Values of elastic constant C12, density and elastic constant C33 for a set of crystals of four elements

Each row of the table is one of 10 crystals of four elements. The elastic constant C12, density and elastic constant C33 are given for each. The calculations used PET-OMAD-S and were run in UPET 0.3.1.

```
crystal	C12 (GPa)	density (g/cm³)	C33 (GPa)
AlGa2Sb4As (P-4m2)	35.6	5.058	49.84
BePbSeS (P3m1)	27.0	5.695	61.51
CdRuSbP (R3m)	168.9	6.780	73.83
MgHg3Te2S2 (P3m1)	39.6	6.760	77.52
CdGeAsP (R3m)	65.3	4.995	109.43
Na2HfMoO6 (R3)	75.0	5.785	195.40
Y2ScInN4 (R-3m)	100.0	6.268	311.48
NbWSiC (R3m)	146.6	9.883	332.15
Hf2TiNb3N6 (P3m1)	154.8	10.023	415.60
TiNbCN (P4/mmm)	234.9	6.766	599.36
```

In this set, Hf2TiNb3N6 has the highest density: 10.023 g/cm³. CdGeAsP lies at the other end, with 4.995 g/cm³. A rough rule holds in this set. A higher density tends to come with a higher elastic constant C12. Treat it as a tendency only. Here is a case that breaks the rule. BePbSeS has a density of 5.695 g/cm³, CdGeAsP one of 4.995 g/cm³. So the density is higher for BePbSeS. Its elastic constant C12 is 27.0 GPa, though, and that is lower than 65.3 GPa for CdGeAsP. Split the table in two. The 3 crystals that contain niobium have a mean density of 8.891 g/cm³. The others have a mean of 5.906 g/cm³. Compare MgHg3Te2S2 and TiNbCN. Their density is nearly the same: 6.760 g/cm³ and 6.766 g/cm³. Their elastic constant C12 is clearly not: 39.6 GPa and 234.9 GPa.

These results say nothing about whether each crystal can be made. A few of them are known only on paper.